### Lattice parameter c, electron–phonon coupling constant and basal-plane product of resistivity and mean free path of crystals of the CdI2 type

Shown below are 7 crystals of the CdI2 type with their lattice parameter c, electron–phonon coupling constant and basal-plane product of resistivity and mean free path. All values were calculated with r2SCAN using the unnamed plane-wave code.

| crystal | c (Å) | electron–phonon coupling λ | basal-plane product of resistivity and mean free path (×10⁻¹⁶ Ω m²) |
|---|---|---|---|
| SrSi2 | 5.1578 | 0.209 | 35.048 |
| CaSi2 | 4.9277 | 0.198 | 33.656 |
| BaSi2 | 5.3781 | 0.362 | 25.235 |
| NiTe2 | 5.4107 | 0.477 | 15.297 |
| CoTe2 | 5.6601 | 0.491 | 12.593 |
| Hf2N | 5.1584 | 0.609 | 12.463 |
| Cu2Rh | 6.2700 | 0.308 | 6.655 |

The basal-plane product of resistivity and mean free path ranges from 6.655 ×10⁻¹⁶ Ω m² for Cu2Rh to 35.048 ×10⁻¹⁶ Ω m² for SrSi2. As a rule, a larger lattice parameter c goes with a smaller basal-plane product of resistivity and mean free path, though the pattern is not strict. One counterexample is NiTe2, whose lattice parameter c of 5.4107 Å is larger than that of Hf2N (5.1584 Å), although its basal-plane product of resistivity and mean free path, 15.297 ×10⁻¹⁶ Ω m², is larger than the 12.463 ×10⁻¹⁶ Ω m² of Hf2N. Along CaSi2 33.656 ×10⁻¹⁶ Ω m², SrSi2 35.048 ×10⁻¹⁶ Ω m², BaSi2 25.235 ×10⁻¹⁶ Ω m², one element changes down a single group, and the basal-plane product of resistivity and mean free path goes up and down rather than in one direction.